For 10 point defects in crystals that contain oxygen, I computed the maximum atomic spin moment and maximum gap near the Fermi level with the unnamed plane-wave code at the HSE06+D3(BJ)-ATM level, and the results are collected in the following table. I took the structures from an earlier relaxation with PBEsol.

| crystal | crystal structure | defect | max. spin moment of an atom (μB) | max. gap near the Fermi level (eV) |
|---|---|---|---|---|
| ZnO | rock salt | Zn vacancy, cell of 53 atoms | 0.151 | 2.721 |
| La2O3 | P-3m1 | 16.7% Sr | 0.208 | 5.166 |
| MgZnO2 | R-3m | Mg vacancy, −1.5% biaxial strain in the (0001) plane, cell of 27 atoms | 0.210 | 4.146 |
| Si2CO6 | C2 | 25% B | 0.229 | 7.181 |
| TiSi2O6 | C2 | Ag-doped, cell of 36 atoms | 0.288 | 3.028 |
| Ba3HfTi2O9 | Cmm2 | P-doped, cell of 30 atoms | 0.412 | 1.335 |
| MgZn4Cd3O8 | Cm | Zn vacancy (site 3 of 3), cell of 31 atoms | 0.478 | 1.057 |
| Ba2TaAlO6 | Fm-3m | Ta vacancy, cell of 39 atoms | 0.536 | 4.452 |
| SrTiGeO5 | P2_1/c | O vacancy (site 4 of 5), cell of 31 atoms | 0.603 | 3.696 |
| LaScO3 | Pnma | La vacancy, cell of 39 atoms | 0.615 | 4.674 |

The maximum gap near the Fermi level ranges from 1.057 eV for the Zn vacancy in MgZn4Cd3O8 to 7.181 eV for Si2CO6 with 25% B. I find no clear connection between the maximum atomic spin moment and the maximum gap near the Fermi level of these crystals. Taking the 3 crystals that contain zinc as a group, I obtain a mean maximum gap near the Fermi level of 2.641 eV, against 4.219 eV for all other entries.